Exercise: work function and density of states near the Fermi level across films that contain nickel

Consider 8 films that contain nickel. For each of them, work function and density of states near the Fermi level were calculated with r2SCAN+rVV10, using the unnamed plane-wave code, and the results are collected in the table. The crystal structures used here had previously been relaxed with PBE.

| crystal | crystal structure | film | work function (eV) | DOS within 0.2 eV of the Fermi level (states/eV per atom) |
|---|---|---|---|---|
| Al4NiCu2(11-20) | R3m | 6.9 Å | 4.269 | 0.49 |
| Fe4Ni(110) | I4/m | 13.5 Å | 3.970 | 0.76 |
| HfNi4As2(001) | P4_2/mnm | 9.4 Å | 4.640 | 0.77 |
| NiPtSi(11-20) | P3m1 | 3.9 Å | 5.087 | 0.56 |
| MnCo2Ni(110) | Pmm2 | 8.2 Å | 4.787 | 0.79 |
| TiZn2Ni2Au(110) | P4mm | 6.3 Å | 4.655 | 0.56 |
| FeNi(101) | P4/mmm | 8.2 Å | 4.983 | 0.73 |
| Al2Ni3Cu3(11-20) | R-3m | 4.1 Å | 4.820 | 0.72 |

Within this table, density of states near the Fermi level and work function show no clear relation. The work function ranges from 3.970 eV for Fe4Ni(110) up to 5.087 eV for NiPtSi(11-20).